Below are the longitudinal speed of sound and elastic constant C11 of 12 crystals that contain oxygen. Each value was computed with MACE-MPA-0 in MACE.

| crystal | structure | longitudinal speed of sound (km/s) | C11 (GPa) |
|---|---|---|---|
| Ba3AlO5 | I4/mcm | 4.077 | 98 |
| SnSO | P2_13 | 4.201 | 124 |
| Ba3In2O6 | I4/mmm | 4.602 | 122 |
| HfZnO3 | R-3 | 4.777 | 268 |
| Ta2Hg2O7 | Fd-3m | 4.974 | 230 |
| KSbO2 | R-3m | 4.979 | 138 |
| Na3AsH6O7 | R3 | 5.197 | 65 |
| PaBa2SmO6 | Fm-3m | 5.304 | 217 |
| TaO2 | Pa-3 | 5.970 | 411 |
| HfO2 | Pa-3 | 6.106 | 413 |
| AlGaO3 | cubic perovskite | 7.257 | 265 |
| AlGaO3 | R3c | 8.520 | 408 |

Crystals with a higher longitudinal speed of sound tend to have a higher elastic constant C11. The tendency does not hold for Na3AsH6O7 and SnSO. The longitudinal speed of sound of Na3AsH6O7, 5.197 km/s, is higher than that of SnSO, 4.201 km/s, but its elastic constant C11, 65 GPa, is lower than the 124 GPa of SnSO.

Another exception is PaBa2SmO6. Its longitudinal speed of sound of 5.304 km/s is higher than the 4.777 km/s of HfZnO3, yet its elastic constant C11, 217 GPa, is lower than that of HfZnO3 (268 GPa). The 3 crystals that contain barium have a mean elastic constant C11 of 146 GPa. For the others the mean is 258 GPa.